# Crystals of space group P3m1 compared by density and volume per atom

The table below lists the density and volume per atom of 8 crystals of space group P3m1, calculated with MACE-MPA-0 in MACE. Keep in mind that the mean atomic mass comes straight from the formula, not from the calculations.

| crystal | mean atomic mass (u) | density (g/cm³) | volume per atom (Å³) |
|---|---|---|---|
| AlB5N6 | 13.76 | 3.433 | 6.7 |
| LuInO3 | 67.56 | 8.775 | 12.8 |
| AlNiRu | 62.25 | 7.989 | 12.9 |
| Hf2GeSnC2 | 95.39 | 8.526 | 18.6 |
| BeCdTeSe | 82.00 | 5.199 | 26.2 |
| Ga2In4As5P | 83.69 | 5.107 | 27.2 |
| Si3Sn2Pb3 | 117.91 | 6.246 | 31.3 |
| AlIn3Sb4 | 107.31 | 5.165 | 34.5 |

Looking at the density, AlB5N6 is at the low end of the table with 3.433 g/cm³ and LuInO3 at the high end with 8.775 g/cm³. The density does not follow the volume per atom in any clear way here. Density is mass per volume, and per atom that means the mean atomic mass over the volume per atom. If mass is given in u and volume in Å³, the factor 1.6605 converts the ratio to g/cm³.